## Computed effective hole mass and minimum direct gap of crystals that contain arsenic

The following table gives the effective hole mass and minimum direct gap of 10 crystals that contain arsenic. The values are results of LDA calculations carried out in VASP 6.6.1. No relaxation was performed at this stage. The structures had already been relaxed with PBE.

\begin{tabular}{lrr}
\hline
crystal & hole mass (mₑ) & minimum direct gap (eV) \\
\hline
Al2AsP (R3m) & 0.26 & 1.971 \\
LiGaAsI (R3m) & 0.14 & 0.557 \\
Al2AsP (Cm) & 0.28 & 1.693 \\
Al2Ga2InAs5 (Cm) & 0.07 & 0.360 \\
Ga6AsP5 (Cm) & 0.16 & 0.876 \\
Al3Ga2AsP4 (R3m) & 0.23 & 1.230 \\
Li2TaAsO6 (R-3) & 2.50 & 3.025 \\
Al3GaB2As6 (Cm) & 0.19 & 0.307 \\
Al7As6P (Imm2) & 0.37 & 1.343 \\
PbAs2S4 (Pnma) & 0.81 & 0.869 \\
\hline
\end{tabular}

On the whole, the minimum direct gap is larger where the effective hole mass is larger. A departure from this is found for PbAs2S4 and Al2AsP (R3m). Although the effective hole mass of PbAs2S4 is larger (0.81 mₑ versus 0.26 mₑ), its minimum direct gap is smaller (0.869 eV versus 1.971 eV). Li2TaAsO6 shows the largest effective hole mass in the table (2.50 mₑ), Al2Ga2InAs5 the smallest (0.07 mₑ).